**Density, elastic constant C33 and mean nearest-neighbour distance of crystals of four elements**

MACE 0.3.16 was used to calculate density, elastic constant C33 and mean nearest-neighbour distance at the MACE-MPA-0 level for 10 crystals of four elements, and the table reports the values obtained.

| crystal | structure | density (g/cm³) | C33 (GPa) | mean nearest-neighbour distance (Å) |
|---|---|---|---|---|
| YIn2BN4 | I4/mmm | 6.337 | 481.96 | 1.877 |
| Y2CuAgO4 | P-6m2 | 5.181 | 250.95 | 2.045 |
| Ba2NbRuO6 | P4/mmm | 6.675 | 219.71 | 2.191 |
| Ti5AlRuC3 | R3m | 5.282 | 272.49 | 2.238 |
| Zr4HfCN4 | R3m | 8.270 | 428.81 | 2.285 |
| Ga6As3P2N | P3m1 | 4.802 | 145.00 | 2.319 |
| V2MnCoBi2 | R3m | 9.830 | 127.68 | 2.472 |
| Al2Ga3SbAs4 | R3m | 4.620 | 122.99 | 2.491 |
| ZnSnAsP | R3m | 4.833 | 66.64 | 2.491 |
| Rb2K2Br2O | I4/mmm | 2.927 | 31.95 | 2.914 |

Elastic constant C33 ranges from 31.95 GPa for Rb2K2Br2O to 481.96 GPa for YIn2BN4. Mean nearest-neighbour distance and elastic constant C33 tend to move in opposite directions in this table.

Zr4HfCN4 and Y2CuAgO4 deviate from this tendency. Zr4HfCN4 has the larger mean nearest-neighbour distance of the two (2.285 Å against 2.045 Å), yet its elastic constant C33 is higher than that of Y2CuAgO4 (428.81 GPa against 250.95 GPa). Mean elastic constant C33: 351.92 GPa for the 3 crystals that contain nitrogen, 156.06 GPa for the remaining crystals. The mean nearest-neighbour distance is almost equal for Zr4HfCN4 (2.285 Å) and Ga6As3P2N (2.319 Å). The elastic constant C33, however, differs clearly: 428.81 GPa against 145.00 GPa.